Calculated density of states near the Fermi level and distance to the site's neighbours for point defects in crystals that contain nitrogen

Computed values of the density of states near the Fermi level and distance to the site's neighbours are given for 15 point defects in crystals that contain nitrogen. We used r2SCAN within VASP 6.6.1.

| crystal | crystal structure | defect | DOS within 0.4 eV of the Fermi level (states/eV per atom) | mean distance to neighbours (Å) |
|---|---|---|---|---|
| Ti2AlN | P6_3/mmc | 12.5% Ga | 0.42 | 2.895 |
| Ti2NbN3 | Pmmm | 8.33% C | 0.42 | 2.116 |
| TaNbCN | P3m1 | 25% Zr | 0.39 | 2.272 |
| HfTiN2 | P-3m1 | 11.1% Ta | 0.36 | 2.258 |
| Ti4NbC2N3 | R3m | 8.33% O | 0.36 | 2.227 |
| Zr2HfTiN4 | P2/m | 25% S | 0.34 | 2.523 |
| Zr3HfN4 | Cmmm | 6.25% P | 0.31 | 2.450 |
| ZrHf3N4 | P4/mmm | B-doped, cell of 32 atoms | 0.28 | 2.267 |
| ZrHf5N6 | P2/m | 8.33% C | 0.28 | 2.247 |
| ZrHfN2 | P-6m2 | 5.56% C | 0.24 | 2.275 |
| TaNb2N3 | Cmcm | C-doped, cell of 24 atoms | 0.24 | 2.204 |
| ZrHfCN | R3m | 25% O | 0.24 | 2.364 |
| ZrHf3C2N2 | Pmm2 | 12.5% O | 0.22 | 2.376 |
| TiTa2Nb3N6 | P3m1 | 4.17% Cl | 0.21 | 2.345 |
| TiMoN2 | P-6 | 16.7% Nb | 0.16 | 2.151 |

Among these crystals, the distance to the site's neighbours is largest for Ti2AlN with 12.5% Ga (2.895 Å). It is smallest for Ti2NbN3 with 8.33% C (2.116 Å). The table gives no clear link between the distance to the site's neighbours and the density of states near the Fermi level. The distance to the site's neighbours barely separates Ti4NbC2N3 with 8.33% O (2.227 Å) from C-doped TaNb2N3 (2.204 Å). The density of states near the Fermi level does, with 0.36 states/eV per atom against 0.24 states/eV per atom.